For this part of the work we calculated the densities of 13 crystals that contain platinum, using LDA as implemented in VASP 6.6.1, and the results are collected in the table below. The mean atomic mass depends only on the formula, so it is not an outcome of the calculations.

| crystal | structure | mean atomic mass (u) | density (g/cm³) |
|---|---|---|---|
| Au3Pt | Cu3Au type | 196.5 | 20.180 |
| In2Pt8Se | P4/mmm | 169.9 | 17.552 |
| Ni2Pt2W | C2/m | 138.3 | 17.671 |
| NiPt | WC type | 126.9 | 16.456 |
| PtRu3 | P-6m2 | 124.6 | 15.278 |
| Pt2SiGe | P4/mmm | 122.7 | 13.575 |
| LiGaAuPt | F-43m | 117.2 | 13.346 |
| Li3ZnPt3Ge | Pmm2 | 93.0 | 11.402 |
| TaPtS4 | P2/m | 84.0 | 7.486 |
| Al3NiPtRu | P4mm | 72.6 | 9.397 |
| Ni2PtSi3 | P-4m2 | 66.1 | 8.252 |
| CaMgPt3O8 | R3m | 59.8 | 8.231 |
| Mn2Fe5PtB4 | Pm | 52.3 | 9.893 |

Among these crystals, Au3Pt has the highest density, at 20.180 g/cm³, while TaPtS4 has the lowest, at 7.486 g/cm³. On the whole, crystals with a higher density also tend to have a higher mean atomic mass, although the trend is not without exceptions. This tendency does not hold everywhere. Mn2Fe5PtB4 has a higher density than TaPtS4 (9.893 g/cm³ against 7.486 g/cm³), yet its mean atomic mass of 52.3 u is lower than the 84.0 u of TaPtS4. The comparison between TaPtS4 and Mn2Fe5PtB4 is decided by the space each atom occupies. The atoms of TaPtS4 are heavier, but with a volume per atom of 18.6 Å³ against 8.8 Å³ they are spread out enough that TaPtS4 ends up the less dense crystal, since density is the mean atomic mass divided by the volume per atom.

Whether each of these crystals can be prepared is not something the calculations can answer, and a number of them exist only on paper.